**Results for hafnium-doped crystals: change in volume per atom, distance to the site's neighbours and density of states near the Fermi level**

Calculations with PBE in VASP provide the change in volume per atom, distance to the site's neighbours and density of states near the Fermi level of 11 hafnium-doped crystals, which are set out in the table below.

```
crystal	crystal structure	defect	change in volume (%)	mean distance to neighbours (Å)	DOS within 0.4 eV of the Fermi level (states/eV per atom)
Sr2TiTaO6	P4/mmm	Hf-doped, cell of 40 atoms	1.7	2.06	0.2
Ta2WMoN4	P-6m2	Hf-doped, cell of 32 atoms	0.8	2.21	0.3
ZrTi2N3	I4/mmm	Hf-doped, cell of 30 atoms	1.3	2.22	0.4
Ta2NbSiC2	I4mm	Hf-doped, cell of 30 atoms	0.6	2.23	0.3
TiTaCN	P4/mmm	Hf-doped, cell of 32 atoms	1.3	2.23	0.4
ZrAlB4	Pmmm	Hf-doped, +1% biaxial strain in the (001) plane, cell of 24 atoms	-0.2	2.49	0.2
TiSi	Pnma	Hf-doped, cell of 32 atoms	1.1	2.69	0.4
V	bcc	Hf-doped, cell of 32 atoms	1.9	2.72	1.6
TiAl4W	I-4m2	Hf-doped, cell of 24 atoms	1.6	2.86	0.6
TiTaNi4	F-43m	Hf-doped, cell of 24 atoms	1.4	2.87	1.2
YB6	Pm-3m	Hf-doped, cell of 56 atoms	0.3	3.08	0.1
```

The largest change in volume per atom in the table is found for Hf-doped V, namely 1.9 %, and the smallest for Hf-doped ZrAlB4, namely −0.2 %. Looking across the table, the change in volume per atom is mostly larger where the density of states near the Fermi level is higher, even if this does not hold for every pair of crystals. An exception can be seen in Hf-doped TiSi compared with Hf-doped Sr2TiTaO6, since Hf-doped TiSi has a higher density of states near the Fermi level (0.4 states/eV per atom as opposed to 0.2 states/eV per atom) but a smaller change in volume per atom (1.1 % as opposed to 1.7 %). The 6 crystals that contain titanium have a mean change in volume per atom of 1.4 %, while the remaining ones have a mean of 0.7 %.